The table lists band gap, electron affinity and ionisation energy for 14 films that contain oxygen. All values were calculated with HSE06@PBE in GPAW 26.7.0. The geometries come from an earlier relaxation with PBEsol.

| crystal | crystal structure | film | band gap (eV) | electron affinity (eV) | ionisation energy (eV) |
|---|---|---|---|---|---|
| MgO2(11-20) | R-3m | 6.3 Å | 4.4 | 1.743 | 6.16 |
| La2O3(0001) | P-3m1 | 18.1 Å | 5.7 | 0.921 | 6.57 |
| SiO2(0001) | P3_221 | 7.3 Å | 5.5 | 4.337 | 9.88 |
| GeSnO4(010) | Cmmm | 13.1 Å | 2.5 | 6.280 | 8.79 |
| Lu2O3(0001) | P-3m1 | 16.9 Å | 5.8 | 2.094 | 7.93 |
| LaTaO4(100) | I-4m2 | 4.0 Å | 5.8 | 1.970 | 7.75 |
| Bi2O3(010) | P2_1/c | 12.1 Å | 3.2 | 2.669 | 5.86 |
| NbAlO4(001) | C2/m | 12.3 Å | 5.3 | 2.797 | 8.13 |
| ZrO2(101) | P4_2/nmc | 8.8 Å | 5.7 | 2.237 | 7.98 |
| BaO(110) | rock salt | 11.7 Å | 2.8 | 0.965 | 3.80 |
| NbGaO4(100) | C2/m | 11.9 Å | 5.3 | 3.622 | 8.93 |
| MgGeO3(001) | C2/c | 10.2 Å | 4.4 | 3.277 | 7.69 |
| MgAs2O6(100) | P4_2/mnm | 6.7 Å | 3.9 | 5.833 | 9.73 |
| CdSnO3(001) | C2/m | 7.0 Å | 2.6 | 6.198 | 8.81 |

A larger electron affinity goes with a higher ionisation energy in most cases here. One exception is GeSnO4(010) against SiO2(0001). GeSnO4(010) has the larger electron affinity (6.280 eV against 4.337 eV), but its ionisation energy is lower: 8.79 eV against 9.88 eV. Bi2O3(010) and LaTaO4(100) break the tendency too. Bi2O3(010) has the larger electron affinity, 2.669 eV against 1.970 eV. Yet its ionisation energy is lower: 5.86 eV against 7.75 eV. The ionisation energy ranges from 3.80 eV for BaO(110) to 9.88 eV for SiO2(0001).